**Computed values of volume per atom, minimum direct gap and formation energy for crystals of three elements**

In the table that follows, 12 crystals of three elements are listed together with their volume per atom, minimum direct gap and formation energy, as calculated with r2SCAN+D3(BJ) in VASP. The mean atomic mass given in the table is not a result of the calculations but follows directly from the formula.

| crystal | volume per atom (Å³) | minimum direct gap (eV) | formation energy (eV/atom) | mean atomic mass (u) |
|---|---|---|---|---|
| Ga2TeS2 (I4_1md) | 25.31 | 2.58 | -0.73 | 66 |
| MgCdS2 (P3m1) | 23.65 | 2.53 | -1.26 | 50 |
| ZrSnS4 (P3m1) | 22.97 | 1.98 | -1.22 | 56 |
| MgAu2F12 (P-4m2) | 15.02 | 1.74 | -1.43 | 43 |
| MoSeS (P6_3mc) | 19.08 | 1.63 | -0.90 | 69 |
| HfPtS4 (P2/m) | 20.48 | 1.21 | -1.11 | 84 |
| Sn4TeS7 (P3m1) | 24.07 | 1.13 | -0.49 | 69 |
| SbTeI (P3m1) | 36.45 | 1.05 | -0.38 | 125 |
| In4Se3S (Cm) | 28.79 | 0.93 | -0.68 | 91 |
| TiPtS4 (P2/m) | 19.09 | 0.80 | -0.97 | 62 |
| ZnIn2S4 (R3m) | 22.67 | 0.62 | -0.81 | 60 |
| Sb2AsS2 (C2/m) | 24.36 | 0.55 | -0.26 | 77 |

Among the crystals listed, Sb2AsS2 has the highest formation energy, at -0.26 eV/atom, whereas the lowest formation energy, -1.43 eV/atom, belongs to MgAu2F12. In general, a higher formation energy is accompanied by a higher mean atomic mass, although the relation is not strict. Comparison of Ga2TeS2 with HfPtS4 shows a departure from this pattern. The formation energy of Ga2TeS2 is higher (-0.73 eV/atom compared with -1.11 eV/atom), whereas its mean atomic mass is lower (66 u compared with 84 u). When the 3 crystals that contain tellurium are taken separately, their formation energies average -0.53 eV/atom. The other crystals average -0.96 eV/atom.